This table presents the net spin moment per atom and formation energy of 10 crystals that contain oxygen. The values were computed with PBE+U using VASP.

| crystal | structure | net moment per atom (μB) | formation energy (eV/atom) |
|---|---|---|---|
| Sr3MnIr2O9 | P6_3mc | 0.00 | -2.14 |
| CsVOF4 | Pnma | 0.00 | -2.97 |
| Na2MnNiO3 | P2_12_12_1 | 0.00 | -1.54 |
| SrFeBO4 | Ccc2 | 0.00 | -2.66 |
| Co3SnP4O16 | Pm | 0.12 | -2.20 |
| VTlGe2O6 | C2/c | 0.20 | -2.01 |
| KMnSe2O8 | P-1 | 0.33 | -1.52 |
| Sr5Mn2BiO10 | I4/mmm | 0.39 | -2.61 |
| Eu2ZnB6O12 | R-3 | 0.67 | -2.88 |
| NaCr7O12 | Im-3 | 0.95 | -2.10 |

Although the formation energy of SrFeBO4 (-2.66 eV/atom) is close to that of Sr5Mn2BiO10 (-2.61 eV/atom), the two differ markedly in net spin moment per atom, with 0.00 μB and 0.39 μB. In these data the net spin moment per atom shows no consistent dependence on the formation energy.